Below are 8 crystals of space group Fm-3m with their maximum atomic spin moment and band gap. The values were calculated with AM05, using VASP. These values rest on structures relaxed with PBEsol. The mean atomic masses are taken from the formulas and were not calculated. Band gaps calculated with AM05 are usually smaller than measured ones.

```
crystal    mean atomic mass (u)  max. spin moment of an atom (μB)  band gap (eV)
K3FeF6                     28.7                             4.146            1.4
K3CrF6                     28.3                             2.834            2.2
K3MoBr6                    69.3                             2.386            1.2
Ba2NiMoO6                  52.5                             1.539            0.5
Ni7Ru                      64.0                             0.754            0.0
Ni7Cu                      59.3                             0.592            0.0
V2SnPbO6                   52.4                             0.281            0.0
Fe7Co                      56.2                             0.000            0.0
```

On the whole, the band gap is larger where the maximum atomic spin moment is larger. An exception is K3FeF6: its maximum atomic spin moment is larger than that of K3CrF6 (4.146 μB against 2.834 μB), yet its band gap is smaller (1.4 eV against 2.2 eV). The 3 crystals that contain potassium have a mean band gap of 1.6 eV. For the others the mean is 0.1 eV.